## A table of films that contain magnesium with their surface energy and mean nearest-neighbour distance

We start from a table of 8 films that contain magnesium. The columns give the surface energy and mean nearest-neighbour distance, which were obtained from PET-MAD-S 1.6 calculations run in UPET 0.3.1.

```
crystal	crystal structure	film	surface energy (J/m²)	mean nearest-neighbour distance (Å)
MgGeO3(0001)	R-3	13.9 Å	1.1	1.892
Mg3Zn3Se5S(010)	Cm	12.3 Å	0.5	2.429
MgHg4Te5(100)	I-4m2	9.2 Å	0.2	2.781
MgIn(110)	P4/mmm	9.1 Å	0.6	3.135
MgSiN2(11-20)	R-3m	8.5 Å	2.2	1.841
MgCuAs(001)	P4/nmm	6.2 Å	0.7	2.670
CaMg2Sb2(0001)	P-3m1	7.6 Å	0.6	2.865
MgF2(001)	rutile	10.7 Å	1.2	1.929
```

- Now compare mean nearest-neighbour distance with surface energy. On the whole, the crystals with a larger mean nearest-neighbour distance are the ones whose surface energy is lower.
- Compare MgIn(110) and MgHg4Te5(100). MgIn(110) has the larger mean nearest-neighbour distance, 3.135 Å against 2.781 Å. But its surface energy, 0.6 J/m², is higher than the 0.2 J/m² of MgHg4Te5(100).
- If we sort by mean nearest-neighbour distance, MgIn(110) comes out on top with 3.135 Å and MgSiN2(11-20) ends up last with 1.841 Å.